## The distance to the site's neighbours and substitution energy of iron-doped crystals

For 9 iron-doped crystals, the table gives the distance to the site's neighbours and substitution energy as PBEsol calculations in VASP yield them.

```
crystal	crystal structure	defect	mean distance to neighbours (Å)	substitution energy (eV)
Co8Si7Ge	R3	Fe-doped, cell of 32 atoms	2.52	0.3
AlCu	P4/mmm	Fe-doped, +1.5% biaxial strain in the (001) plane, cell of 32 atoms	2.68	-1.1
Al5Ni2	P6_3/mmc	Fe-doped, cell of 28 atoms	2.42	0.2
MgZn2O3	P3m1	Fe-doped, cell of 36 atoms	1.96	1.5
Ni3TeO6	R3	Fe-doped, cell of 40 atoms	2.06	0.1
Zr2Rh	I4/mcm	Fe-doped, cell of 24 atoms	2.72	1.2
NiO	R-3m	Fe-doped, cell of 28 atoms	2.08	-0.3
Ni3Pb2S2	R-3m	Fe-doped, cell of 28 atoms	2.19	0.6
NiCu6Pt	P4/mmm	Fe-doped, cell of 32 atoms	2.55	1.3
```

The substitution energy ranges from -1.1 eV for Fe-doped AlCu to 1.5 eV for Fe-doped MgZn2O3. The substitution energy and the distance to the site's neighbours show no clear relation in this table.

The calculations treat the defects as neutral and take the pure elements as the source and sink of exchanged atoms.